## Point defects in crystals that contain aluminium: change in volume per atom, distance to the site's neighbours and density of states near the Fermi level

The table below lists the change in volume per atom, distance to the site's neighbours and density of states near the Fermi level of 8 point defects in crystals that contain aluminium. I calculated all values with r2SCAN in VASP.

| crystal | crystal structure | defect | change in volume (%) | mean distance to neighbours (Å) | DOS within 0.4 eV of the Fermi level (states/eV per atom) |
|---|---|---|---|---|---|
| Hf2Ti2AlN3 | P6_3/mmc | 8.33% Zr | 0.2 | 2.266 | 0.267 |
| AlNi | CsCl type | 25% Ga | 0.4 | 2.481 | 0.441 |
| Al2Cu | I4/mcm | 25% Pt | 3.0 | 2.573 | 0.307 |
| LiAl2Rh | Heusler | Cd-doped, cell of 32 atoms | 1.6 | 2.663 | 0.357 |
| AlIr | CsCl type | 12.5% Pb | 5.8 | 2.713 | 0.550 |
| AlInSbAs | R3m | 25% Si | -0.7 | 2.724 | 0.434 |
| Al7Co | P2/m | Ga-doped, cell of 32 atoms | 0.1 | 2.827 | 0.426 |
| TiNbAl6 | P4/mmm | Sn-doped, cell of 32 atoms | 1.5 | 2.887 | 0.278 |

Of all the crystals in the table, AlIr with 12.5% Pb has the largest change in volume per atom, 5.8 %. The smallest change in volume per atom, -0.7 %, belongs to AlInSbAs with 25% Si. Knowing the change in volume per atom of a crystal in this table does not help much in guessing its distance to the site's neighbours.